## Calculated maximum atomic spin moment and maximum gap near the Fermi level of point defects in crystals that contain barium

This table gives calculated values of maximum atomic spin moment and maximum gap near the Fermi level for 18 point defects in crystals that contain barium. The calculations were done with PBEsol in Quantum ESPRESSO 7.5.

```
crystal     crystal structure                                      defect  max. spin moment of an atom (μB)  max. gap near the Fermi level (eV)
BaZrB2O6                  R-3                  In-doped, cell of 40 atoms                              0.05                                 4.3
BaSrLi2F6              P4/mmm                                      25% Cd                              0.09                                 3.0
BaSr3F8                  R-3m                  Na-doped, cell of 36 atoms                              0.11                                 6.7
Ba2PCl                   R-3m                                     14.3% O                              0.12                                 1.1
BaSb2O6                 P-31m                  Hf-doped, cell of 27 atoms                              0.12                                 2.9
Ba2ZrTiO6               Fm-3m                Ba vacancy, cell of 29 atoms                              0.13                                 2.3
BaO2                   I4/mmm                Ba vacancy, cell of 23 atoms                              0.13                                 2.1
BaF2                 fluorite                Ba vacancy, cell of 23 atoms                              0.17                                 7.0
Ba3Zr2O7               I4/mmm  Ba vacancy (9-fold site), cell of 23 atoms                              0.29                                 3.2
BaSrO2                  P-6m2                   P-doped, cell of 36 atoms                              0.40                                 1.3
Ba2TaAlO6              P4/mmm                Ta vacancy, cell of 39 atoms                              0.47                                 2.7
BaTiO3                    R3m                                     4.76% N                              0.52                                 1.2
Ba2SrTi3O9               Amm2                                     5.56% N                              0.53                                 1.0
BaTi2PbO6                Pmm2                                     8.33% N                              0.55                                 1.0
Ba2TiPbO6               Fm-3m                                     16.7% N                              0.62                                 0.4
BaSrZrTiO6              F-43m            O interstitial, cell of 31 atoms                              1.12                                 0.4
BaSrNiWO6               F-43m                  Rb-doped, cell of 40 atoms                              1.41                                 0.5
Ba2TiMnO6               Fm-3m                  Pb-doped, cell of 40 atoms                              2.34                                 0.9
```

The maximum atomic spin moment ranges from 0.05 μB for In-doped BaZrB2O6 up to 2.34 μB for Pb-doped Ba2TiMnO6. As a rule, crystals with a larger maximum gap near the Fermi level have a smaller maximum atomic spin moment, though there are exceptions. Compared with Ba2PCl with 14.3% O, the Ta vacancy in Ba2TaAlO6 has the larger maximum gap near the Fermi level (2.7 eV against 1.1 eV), yet its maximum atomic spin moment of 0.47 μB is larger than the 0.12 μB of Ba2PCl with 14.3% O.